Exercise: electron affinity, mean nearest-neighbour distance, minimum direct gap and surface energy for films that contain sulfur

The table holds calculated electron affinity, mean nearest-neighbour distance, minimum direct gap and surface energy for 11 films that contain sulfur. The method was PBEsol, and the program was CP2K.

| crystal | crystal structure | film | electron affinity (eV) | mean nearest-neighbour distance (Å) | minimum direct gap (eV) | surface energy (J/m²) |
|---|---|---|---|---|---|---|
| Pb4TeSe2S(100) | C2/m | 7.1 Å | 4.9 | 2.8667 | 0.4 | 0.7 |
| Rh2S3(0001) | R-3c | 7.9 Å | 5.0 | 2.2675 | 0.5 | 1.3 |
| TiSnS4(110) | Imma | 7.6 Å | 5.7 | 2.4032 | 0.5 | 0.4 |
| PbS(001) | rock salt | 15.0 Å | 3.6 | 2.8734 | 0.7 | 0.3 |
| Ge4SnTe2S3(11-20) | R3m | 6.0 Å | 4.1 | 2.5162 | 0.7 | 0.4 |
| SnPbSeS(11-20) | R3m | 6.4 Å | 4.0 | 2.6660 | 0.7 | 0.5 |
| SnPbTeS(100) | Pmmn | 4.4 Å | 3.6 | 2.7606 | 1.1 | 0.3 |
| RbYS2(11-20) | R-3m | 6.1 Å | 2.3 | 2.7973 | 1.7 | 0.8 |
| GeS2(110) | I-42d | 11.8 Å | 4.4 | 2.1962 | 2.0 | 0.6 |
| LaYS3(11-20) | P3m1 | 9.0 Å | 2.7 | 2.6687 | 2.2 | 0.7 |
| CsCSN(100) | Pnma | 4.1 Å | 1.5 | 1.7807 | 4.3 | 0.1 |

CsCSN(100) has the largest minimum direct gap in the table, 4.3 eV. The smallest minimum direct gap belongs to Pb4TeSe2S(100), with 0.4 eV. Sort the crystals by minimum direct gap. The electron affinity then mostly falls. So a larger minimum direct gap tends to mean a smaller electron affinity. The trend fails for GeS2(110) and PbS(001). Their minimum direct gap values are 2.0 eV and 0.7 eV. Their electron affinity values are 4.4 eV and 3.6 eV. The electron affinity of GeS2(110) is larger, although its minimum direct gap is larger.